### Calculated densities of states near the Fermi level: crystals of three elements

The table below collects the densities of states near the Fermi level for 6 crystals of three elements, computed with r2SCAN in the unnamed code. One thing to keep in mind is that the structures were relaxed beforehand with a different method, PBEsol. Mean atomic mass is different: there is no calculation behind it, just the chemical formula.

| crystal | structure | DOS within 0.2 eV of the Fermi level (states/eV per atom) | mean atomic mass (u) |
|---|---|---|---|
| Ni6SiGe2 | P-6 | 0.38 | 58 |
| CoAgSi2 | Pmn2_1 | 0.37 | 56 |
| Co3Ag3Sb2 | P4mm | 0.53 | 93 |
| TaVO4 | Cmmm | 0.34 | 49 |
| CaTiGa4 | P6/mmm | 0.60 | 61 |
| Hg2TeS | Pmmn | 0.39 | 140 |

- If we look down the density of states near the Fermi level column, CaTiGa4 has the highest density of states near the Fermi level, 0.60 states/eV per atom, while TaVO4 has the lowest density of states near the Fermi level, 0.34 states/eV per atom.
- On the whole, mean atomic mass and density of states near the Fermi level go up together, in the sense that crystals whose mean atomic mass is higher mostly have a higher density of states near the Fermi level.
- Take Hg2TeS and CaTiGa4, though. The mean atomic mass of Hg2TeS is higher, 140 u to 61 u, but its density of states near the Fermi level, at 0.39 states/eV per atom, is lower than the 0.60 states/eV per atom of CaTiGa4.